### Table of minimum direct gap, ionisation energy and electron affinity for films with (110) faces

The following 14 films with (110) faces were calculated with LDA in CP2K, and the table gives their minimum direct gap, ionisation energy and electron affinity. The input structures were relaxed with PBEsol prior to this work.

\begin{tabular}{lrrrrr}
\hline
crystal & crystal structure & film & minimum direct gap (eV) & ionisation energy (eV) & electron affinity (eV) \\
\hline
NaTlGeF6(110) & F-43m & 11.7 Å & 5.13 & 7.9 & 2.8 \\
CdF2(110) & fluorite & 21.0 Å & 2.77 & 7.8 & 5.2 \\
Sc2Si2O7(110) & C2/m & 15.2 Å & 4.08 & 7.6 & 3.6 \\
Si2N2O(110) & Cmc2\_1 & 9.4 Å & 3.95 & 7.2 & 3.3 \\
ZnS(110) & zinc blende & 3.8 Å & 2.86 & 6.1 & 3.3 \\
CsBrF(110) & I4/mmm & 6.1 Å & 2.59 & 5.7 & 3.1 \\
InAs(110) & zinc blende & 6.5 Å & 0.82 & 5.0 & 4.7 \\
InCuTe2(110) & I-42d & 8.7 Å & 0.77 & 4.9 & 4.1 \\
Pb3SeS2(110) & I4/mmm & 9.0 Å & 0.76 & 4.7 & 3.9 \\
Sc2InN3(110) & I4/mmm & 9.1 Å & 1.13 & 4.5 & 3.3 \\
Sc2GaInN4(110) & P4/mmm & 9.0 Å & 0.33 & 4.4 & 4.2 \\
La2YCu3O6(110) & C2/m & 10.8 Å & 2.31 & 4.2 & 1.9 \\
YAl2N3(110) & Cmc2\_1 & 10.0 Å & 2.09 & 4.0 & 1.9 \\
LaSO(110) & Cmce & 5.4 Å & 1.96 & 4.0 & 2.1 \\
\hline
\end{tabular}

The ionisation energy and the minimum direct gap broadly rise together: a higher ionisation energy usually comes with a larger minimum direct gap. The tendency does not hold for Pb3SeS2(110) compared with YAl2N3(110). With a higher ionisation energy (4.7 eV, against 4.0 eV for YAl2N3(110)), Pb3SeS2(110) has a smaller minimum direct gap, 0.76 eV against 2.09 eV. With almost equal ionisation energies, 7.9 eV for NaTlGeF6(110) and 7.8 eV for CdF2(110), the two crystals differ clearly in minimum direct gap, at 5.13 eV and 2.77 eV. Averaged over the 3 crystals that contain fluorine, the ionisation energy is 7.1 eV, against 5.1 eV for the remaining crystals.